## Crystals of three elements: net spin moment per atom and density of states near the Fermi level

For each of 9 crystals of three elements, the table gives the net spin moment per atom and density of states near the Fermi level as calculated with PBE in the unnamed plane-wave code. The geometries were taken from an earlier relaxation with PBEsol.

```
crystal            net moment per atom (μB)  DOS within 0.2 eV of the Fermi level (states/eV per atom)
Fe6PdPt (P4/mmm)                      2.055                                                       1.08
TiCo2Cu (P3m1)                        0.747                                                       0.91
LaMnZn2 (P4/mmm)                      0.816                                                       0.77
Co2CuW (P3m1)                         0.609                                                       1.08
BaMnSn2 (I4/mmm)                      0.000                                                       0.81
TaCo2Cu (P3m1)                        0.726                                                       0.97
MnGaNi2 (Heusler)                     1.015                                                       0.68
HfCo2Cu (P3m1)                        0.824                                                       0.88
BaTiGa4 (P6/mmm)                      0.209                                                       0.82
```

Taking the 3 crystals that contain manganese separately gives a mean density of states near the Fermi level of 0.75 states/eV per atom, while the remaining crystals average 0.96 states/eV per atom. Judged from this table, density of states near the Fermi level and net spin moment per atom are not related in any obvious manner.